### Point defects in crystals that contain strontium: outward shift of the neighbours and maximum shift of a host atom

Calculated outward shift of the neighbours and maximum shift of a host atom (method PBE, code unnamed) are tabulated for 15 point defects in crystals that contain strontium.

\begin{tabular}{lrrrr}
\hline
crystal & crystal structure & defect & mean outward shift of neighbours (Å) & max. shift of a host atom (Å) \\
\hline
BaSrPd4As4 & C2/m & As vacancy (site 2 of 2), cell of 29 atoms & 0.37 & 0.58 \\
Ba3Sr3GaBiO2 & P-4m2 & Sr vacancy (12-fold site), cell of 29 atoms & 0.28 & 0.53 \\
SrFe2P4O14 & P-1 & Fe-on-P antisite (site 2 of 2), cell of 42 atoms & 0.14 & 0.51 \\
BaSrNb2O6 & P4/mmm & Nb vacancy, cell of 29 atoms & 0.21 & 0.44 \\
BaSrTi2O6 & P4mm & Ti vacancy (6-fold site), cell of 29 atoms & 0.18 & 0.38 \\
Sr3Hg2 & P4/mbm & Sr vacancy (6-fold site), cell of 29 atoms & 0.09 & 0.29 \\
SrHfSe6 & – & Se vacancy (13-fold site), sheet, cell of 31 atoms & -0.06 & 0.29 \\
SrWO4 & I4\_1/a & O vacancy, cell of 23 atoms & 0.07 & 0.25 \\
SrCa3Hg2Sn2 & P-4m2 & Ca-on-Hg antisite, cell of 32 atoms & 0.03 & 0.19 \\
SrAu5 & P6/mmm & Sr vacancy, cell of 53 atoms & -0.03 & 0.17 \\
SrTiO3 & I4/mcm & O vacancy (4-fold site), cell of 39 atoms & 0.08 & 0.16 \\
Sr2VGaO6 & Fm-3m & V vacancy, cell of 39 atoms & 0.14 & 0.14 \\
Sr2MgWO6 & I4/m & W-on-Mg antisite, cell of 40 atoms & -0.07 & 0.12 \\
SrCd2Sb2 & P-3m1 & Sr vacancy, cell of 44 atoms & -0.08 & 0.12 \\
SrSe & rock salt & Sr vacancy, cell of 31 atoms & 0.09 & 0.09 \\
\hline
\end{tabular}

The largest outward shift of the neighbours belongs to the As vacancy in BaSrPd4As4 and the smallest outward shift of the neighbours to the Sr vacancy in SrCd2Sb2. Where the maximum shift of a host atom is larger, the outward shift of the neighbours is usually larger too. The trend does not hold for the Se vacancy in SrHfSe6 compared with the V vacancy in Sr2VGaO6. With a maximum shift of a host atom of 0.29 Å against 0.14 Å, the Se vacancy in SrHfSe6 still has the smaller outward shift of the neighbours, −0.06 Å against 0.14 Å. Crystals that contain barium, 4 in total, average 0.26 Å in outward shift of the neighbours. The remaining crystals average 0.04 Å.